The Fermi velocity and density of states near the Fermi level of 6 crystals of three elements were calculated with VASP at the SCAN level and are collected in the table. The crystal structures had been relaxed beforehand with PBEsol. The mean atomic mass column is derived from the formula and is not a result of the runs.

| crystal | mean Fermi velocity (×10⁵ m/s) | DOS within 0.2 eV of the Fermi level (states/eV per atom) | mean atomic mass (u) |
|---|---|---|---|
| TaNbB2 (Amm2) | 6.3 | 0.2 | 74 |
| ZrWC2 (P-6m2) | 5.4 | 0.2 | 75 |
| HfTaN2 (P-6m2) | 5.1 | 0.3 | 97 |
| NbAlRu2 (P4/mmm) | 4.6 | 0.3 | 81 |
| NbCo2Mo (Cmmm) | 4.5 | 0.8 | 77 |
| TaSiGe2 (P-4m2) | 3.4 | 0.7 | 89 |

On the whole, the density of states near the Fermi level is lower where the Fermi velocity is higher. Not every pair fits. NbCo2Mo has a Fermi velocity of 4.5 ×10⁵ m/s and TaSiGe2 one of 3.4 ×10⁵ m/s, yet the density of states near the Fermi level of NbCo2Mo (0.8 states/eV per atom) is higher than that of TaSiGe2 (0.7 states/eV per atom). At the top end, TaNbB2 reaches a Fermi velocity of 6.3 ×10⁵ m/s, and at the bottom end TaSiGe2 has 3.4 ×10⁵ m/s.